The table below lists the Fermi velocity and density of states near the Fermi level of 10 crystals that contain cadmium, as calculated with PBEsol in FLEUR. Structural relaxation was carried out earlier with r2SCAN, and the relaxed structures served as input for these calculations. No calculation is needed for the mean atomic mass, since it follows from the formula alone.

```
crystal      structure  mean Fermi velocity (×10⁵ m/s)  mean atomic mass (u)  DOS within 0.2 eV of the Fermi level (states/eV per atom)
CdSiN2           P-6m2                            4.04                  42.1                                                        0.4
Cd2TeSe           R-3m                            4.41                 107.8                                                        0.4
Cd2SbBr           R-3m                            7.00                 106.6                                                        0.3
LaCd2           P6/mmm                            4.77                 121.2                                                        0.8
Cd2Si     antifluorite                            9.35                  84.3                                                        0.2
Cd2TeSe         P4/mmm                            4.51                 107.8                                                        0.4
LiCdPtSn         F-43m                           10.46                 108.3                                                        0.2
CdCu            P4/mmm                           13.71                  88.0                                                        0.3
CaCdAu2        Heusler                            9.26                 136.6                                                        0.4
CdPd            P4/mmm                           10.10                 109.4                                                        0.3
```

Of the crystals in the table, CdCu has the highest Fermi velocity, at 13.71 ×10⁵ m/s, and CdSiN2 the lowest Fermi velocity, at 4.04 ×10⁵ m/s. Across the table, crystals with a higher Fermi velocity mostly have a lower density of states near the Fermi level, although the link is not strict. The comparison between LaCd2 and CdSiN2 departs from this pattern, since LaCd2 has the higher Fermi velocity, 4.77 ×10⁵ m/s against 4.04 ×10⁵ m/s, while its density of states near the Fermi level is higher, 0.8 states/eV per atom against 0.4 states/eV per atom.